**Calculated change in volume per atom and distance to the site's neighbours across point defects in crystals that contain lithium**

Here we have 10 point defects in crystals that contain lithium. Their change in volume per atom and distance to the site's neighbours were computed with PW91, using SIESTA 5.4.2.

<table>
<tr><th>crystal</th><th>crystal structure</th><th>defect</th><th>change in volume (%)</th><th>mean distance to neighbours (Å)</th></tr>
<tr><td>LiCo2S2O2</td><td>Cm</td><td>25% P</td><td>8.05</td><td>2.269</td></tr>
<tr><td>Li2ZnCdP2</td><td>R3m</td><td>25% Bi</td><td>4.56</td><td>3.004</td></tr>
<tr><td>LiHgP</td><td>R3m</td><td>25% Se, +3% biaxial strain in the (111) plane</td><td>3.41</td><td>2.807</td></tr>
<tr><td>Li2AlAg</td><td>F-43m</td><td>Pb-doped, cell of 32 atoms</td><td>2.76</td><td>2.876</td></tr>
<tr><td>BaNaLi4Si2</td><td>Pmm2</td><td>6.25% Ga</td><td>-0.69</td><td>2.669</td></tr>
<tr><td>Li3Ag5</td><td>P3m1</td><td>5% Zn</td><td>-0.70</td><td>2.874</td></tr>
<tr><td>Li</td><td>bcc</td><td>Hf-doped, cell of 54 atoms</td><td>-0.84</td><td>3.028</td></tr>
<tr><td>Li7Pb2</td><td>Cmmm</td><td>Sb-doped, cell of 36 atoms</td><td>-1.11</td><td>3.109</td></tr>
<tr><td>LiAl</td><td>Fd-3m</td><td>12.5% Zn</td><td>-2.38</td><td>2.675</td></tr>
<tr><td>LiAlH4</td><td>Cmm2</td><td>6.25% O, +0.75% biaxial strain in the (110) plane</td><td>-4.42</td><td>1.764</td></tr>
</table>

There is no obvious pattern linking the change in volume per atom to the distance to the site's neighbours in these results.